Basal-plane phonon-limited hole mobility at 300 K, birefringence and basal-plane phonon-limited electron mobility at 300 K of crystals of space group P3m1

Calculations with PBEsol in Quantum ESPRESSO 7.5 give the basal-plane phonon-limited hole mobility at 300 K, birefringence and basal-plane phonon-limited electron mobility at 300 K shown here. The set holds 8 crystals of space group P3m1. Mobilities combine HSE06 bands (VASP) with GGA electron–phonon couplings (Quantum ESPRESSO).

<table>
<tr><th>crystal</th><th>basal-plane phonon-limited hole mobility at 300 K (cm²/(V s))</th><th>birefringence, extraordinary less ordinary index</th><th>basal-plane phonon-limited electron mobility at 300 K (cm²/(V s))</th></tr>
<tr><td>ScAlGaN3</td><td>34.49</td><td>-0.056</td><td>223.4</td></tr>
<tr><td>AlGaInN3</td><td>42.39</td><td>0.066</td><td>1109.7</td></tr>
<tr><td>Al2GaN3</td><td>46.14</td><td>-0.003</td><td>475.4</td></tr>
<tr><td>MgBeSe2</td><td>58.92</td><td>0.022</td><td>331.3</td></tr>
<tr><td>ZnBeS2</td><td>60.47</td><td>0.065</td><td>82.7</td></tr>
<tr><td>AlGa2N3</td><td>80.37</td><td>-0.006</td><td>1323.4</td></tr>
<tr><td>SiC</td><td>173.56</td><td>0.041</td><td>601.0</td></tr>
<tr><td>Al3AsP2</td><td>210.15</td><td>-0.001</td><td>500.4</td></tr>
</table>

Compare the two ends. AlGaInN3 shows the highest birefringence, 0.066. ScAlGaN3 shows the lowest birefringence, -0.056. In this table, birefringence and basal-plane phonon-limited hole mobility at 300 K show no clear relation. Of the crystals listed, 5 contain aluminium. On average their birefringence is 0.000, against 0.043 for the rest.